In the following table you will find 9 crystals of three elements together with their transverse speed of sound, Poisson's ratio, degree of spin polarisation near the Fermi level and longitudinal speed of sound. All of these numbers were calculated with PBEsol in the unnamed plane-wave code.

```
crystal,structure,transverse speed of sound (km/s),Poisson's ratio,degree of spin polarisation (%),longitudinal speed of sound (km/s)
ZrVN2,P-3m1,4.909,0.2431,4.96,8.43
MnFeF6,R-3,2.687,-0.0676,34.86,3.69
Al2Ni5Pt,I4/mmm,3.169,0.2994,34.28,5.92
Ag2PtIr,P4/mmm,1.761,0.3864,3.06,4.09
KCoF3,cubic perovskite,2.818,0.3335,99.93,5.64
AlFe6Ge2,P-62m,2.318,0.3853,40.94,5.37
Sr2MnO3,Immm,3.486,0.2327,21.94,5.91
VNiSi,half-Heusler,3.743,0.3097,77.69,7.13
YMnGa,P4/nmm,2.418,0.3134,43.99,4.64
```

Knowing the Poisson's ratio of a crystal in this table tells me little about its degree of spin polarisation near the Fermi level.